# Films that contain silver: surface energy and mean nearest-neighbour distance

The table below gives the surface energy and mean nearest-neighbour distance of 18 films that contain silver. I calculated all values with PET-MAD-S 1.6 in UPET.

```json
[
  {"crystal": "CoAgO2(11-20)", "crystal structure": "P6_3/mmc", "film": "7.1 Å", "surface energy (J/m²)": 1.7, "mean nearest-neighbour distance (Å)": 1.91},
  {"crystal": "AlAgO2(10-10)", "crystal structure": "P6_3/mmc", "film": "12.5 Å", "surface energy (J/m²)": 1.0, "mean nearest-neighbour distance (Å)": 1.94},
  {"crystal": "Cs2AgF4(001)", "crystal structure": "I4/mmm", "film": "22.2 Å", "surface energy (J/m²)": 0.1, "mean nearest-neighbour distance (Å)": 2.44},
  {"crystal": "Ag2Se(001)", "crystal structure": "P2_12_12_1", "film": "7.7 Å", "surface energy (J/m²)": 0.3, "mean nearest-neighbour distance (Å)": 2.55},
  {"crystal": "BaTiAg2Se4(001)", "crystal structure": "I222", "film": "4.2 Å", "surface energy (J/m²)": 0.3, "mean nearest-neighbour distance (Å)": 2.57},
  {"crystal": "BaAgRhAs2(100)", "crystal structure": "I-4m2", "film": "6.7 Å", "surface energy (J/m²)": 0.7, "mean nearest-neighbour distance (Å)": 2.64},
  {"crystal": "CuAgPdSn(100)", "crystal structure": "Pmn2_1", "film": "4.5 Å", "surface energy (J/m²)": 0.9, "mean nearest-neighbour distance (Å)": 2.66},
  {"crystal": "Ag2SnTe2Se(010)", "crystal structure": "Cmc2_1", "film": "6.7 Å", "surface energy (J/m²)": 0.2, "mean nearest-neighbour distance (Å)": 2.68},
  {"crystal": "ScAgGe(10-10)", "crystal structure": "P-62m", "film": "13.8 Å", "surface energy (J/m²)": 1.5, "mean nearest-neighbour distance (Å)": 2.69},
  {"crystal": "CuAgSn(001)", "crystal structure": "I4/mmm", "film": "12.6 Å", "surface energy (J/m²)": 0.5, "mean nearest-neighbour distance (Å)": 2.70},
  {"crystal": "In4CuAg(100)", "crystal structure": "I422", "film": "10.2 Å", "surface energy (J/m²)": 0.6, "mean nearest-neighbour distance (Å)": 2.74},
  {"crystal": "TlAgSe(010)", "crystal structure": "Pnma", "film": "9.2 Å", "surface energy (J/m²)": 0.3, "mean nearest-neighbour distance (Å)": 2.75},
  {"crystal": "AgAu2(11-20)", "crystal structure": "P-3m1", "film": "5.8 Å", "surface energy (J/m²)": 1.1, "mean nearest-neighbour distance (Å)": 2.76},
  {"crystal": "Al3Ag(11-20)", "crystal structure": "P-6m2", "film": "13.0 Å", "surface energy (J/m²)": 1.0, "mean nearest-neighbour distance (Å)": 2.76},
  {"crystal": "Hf4CuAg(100)", "crystal structure": "C2/m", "film": "5.7 Å", "surface energy (J/m²)": 2.8, "mean nearest-neighbour distance (Å)": 2.81},
  {"crystal": "InAg(11-20)", "crystal structure": "P3m1", "film": "8.2 Å", "surface energy (J/m²)": 0.5, "mean nearest-neighbour distance (Å)": 2.82},
  {"crystal": "AgAu3(100)", "crystal structure": "I4/mmm", "film": "4.1 Å", "surface energy (J/m²)": 1.0, "mean nearest-neighbour distance (Å)": 2.84},
  {"crystal": "Ag3Sn(100)", "crystal structure": "Pmmn", "film": "9.6 Å", "surface energy (J/m²)": 0.7, "mean nearest-neighbour distance (Å)": 2.93}
]
```

Across this set, the mean nearest-neighbour distance gives no reliable indication of the surface energy. Crystals that contain selenium, of which there are 4, average 0.3 J/m² in surface energy, while the others average 1.0 J/m². Of the crystals in the table, Hf4CuAg(100) has the highest surface energy (2.8 J/m²) and Cs2AgF4(001) the lowest (0.1 J/m²).